Using GPAW with PBEsol, the mean nearest-neighbour distance and band gap were calculated for 13 crystals of 5 elements, and the results are gathered in the table.

| crystal | structure | mean nearest-neighbour distance (Å) | band gap (eV) |
|---|---|---|---|
| Ge3Sn3Te3SeS2 | Cm | 2.80 | 0.187 |
| Sc2V2AlGaAs2 | P2_1 | 2.56 | 0.000 |
| TaNb2VAs2P2 | Pmm2 | 2.50 | 0.000 |
| ZrHfTiSiSe8 | I-4 | 2.45 | 0.178 |
| TaNbIr4Mo2Si4 | Pm | 2.44 | 0.000 |
| ZnHgSnSe3S | P1 | 2.43 | 0.752 |
| Sr2Cu2SeSF2 | P4mm | 2.43 | 1.476 |
| Ti3CoPt2Si2Ge | Amm2 | 2.42 | 0.000 |
| Ti4Ta2CrAlC4 | P-6m2 | 2.23 | 0.000 |
| GaAg2BSe2S2 | C2 | 2.16 | 1.090 |
| SrTaPbBiO6 | Cm | 2.08 | 1.917 |
| ZrSiGeSnO8 | Pm | 1.91 | 1.837 |
| CsKSnH6O6 | R3 | 1.31 | 3.518 |

Broadly, crystals with a larger mean nearest-neighbour distance tend to have a smaller band gap. Still, there are departures from the trend, such as Ge3Sn3Te3SeS2 and TaNbIr4Mo2Si4. Here Ge3Sn3Te3SeS2 has the larger mean nearest-neighbour distance, at 2.80 Å against 2.44 Å, while its band gap is larger, at 0.187 eV against 0.000 eV. At one end of the range sits Ge3Sn3Te3SeS2, with a mean nearest-neighbour distance of 2.80 Å. At the other end is CsKSnH6O6, with 1.31 Å.

The band gaps here come from PBEsol, which usually gives smaller values than are measured.